## Calculated surface energy, work function and mean nearest-neighbour distance of films with (10-10) faces

The following table gathers calculated surface energy, work function and mean nearest-neighbour distance for 11 films with (10-10) faces. The calculations were performed in Quantum ESPRESSO at the PBE level.

```
crystal         crystal structure    film  surface energy (J/m²)  work function (eV)  mean nearest-neighbour distance (Å)
ZrTa2C3(10-10)              P-3m1   8.4 Å                   3.53                4.45                               2.0944
Ta2NbN3(10-10)              P-62m   4.4 Å                   3.16                4.23                               2.1100
TaMoN2(10-10)               P-3m1   5.0 Å                   1.84                4.56                               2.1208
V2AlC(10-10)             P6_3/mmc   7.6 Å                   3.06                4.02                               2.1577
CoCu(10-10)             NiAs type   4.3 Å                   1.72                4.79                               2.3834
Pd2Si(10-10)                P-62m  22.6 Å                   1.40                4.68                               2.4593
CuPt(10-10)                  R-3m   3.9 Å                   1.73                5.27                               2.5637
Ru(10-10)                     hcp   9.4 Å                   3.00                4.75                               2.6217
AlAg(10-10)                 P-3m1  10.3 Å                   0.73                4.34                               2.7266
PtPb(10-10)             NiAs type  11.4 Å                   0.56                3.97                               2.8020
YAuSn(10-10)               P6_3mc  12.2 Å                   1.22                4.49                               2.8784
```

The mean nearest-neighbour distance is largest for YAuSn(10-10), with 2.8784 Å, and smallest for ZrTa2C3(10-10), with 2.0944 Å. There is a general tendency for the mean nearest-neighbour distance to be smaller in those crystals whose surface energy is higher. Compare Ru(10-10) with CoCu(10-10): the surface energy is higher for Ru(10-10) (3.00 J/m², against 1.72 J/m²), whereas the mean nearest-neighbour distance is larger (2.6217 Å, against 2.3834 Å).